**Table of minimum direct gaps for crystals that contain carbon**

In GPAW, we ran r2SCAN calculations on 11 crystals that contain carbon. The table holds the resulting minimum direct gaps. The crystal structures were relaxed beforehand with PBEsol, a different method from the one used for these calculations. The mean atomic mass in the table is not a result of the calculations. It follows directly from the chemical formula.

```
crystal    structure  mean atomic mass (u)  minimum direct gap (eV)
SiC7            P3m1                 14.02                      3.5
MgCO3           R-3c                 16.86                      6.3
SiC      zinc blende                 20.05                      5.1
TiC      zinc blende                 29.94                      0.7
GeSiC2           R3m                 31.18                      3.1
CdCO3           R-3c                 34.48                      4.4
ZrSiC2        P6_3mc                 35.83                      1.1
SiPbC2          P3m1                 64.83                      0.5
SnC           P6_3mc                 65.36                      1.2
Cs2PdC2        P-3m1                 79.25                      1.9
HfC      zinc blende                 95.25                      0.5
```

On the whole, the mean atomic mass falls as the minimum direct gap rises: where the minimum direct gap is larger, the mean atomic mass is mostly lower. Cs2PdC2 and TiC go against this tendency. The minimum direct gap is 1.9 eV for Cs2PdC2 and 0.7 eV for TiC, so it is larger for Cs2PdC2, but the mean atomic mass of Cs2PdC2 is higher: 79.25 u compared with 29.94 u. A further exception appears when SiC is compared with SiC7. The minimum direct gap of SiC is larger, at 5.1 eV versus 3.5 eV, while the mean atomic mass of SiC is higher, at 20.05 u versus 14.02 u.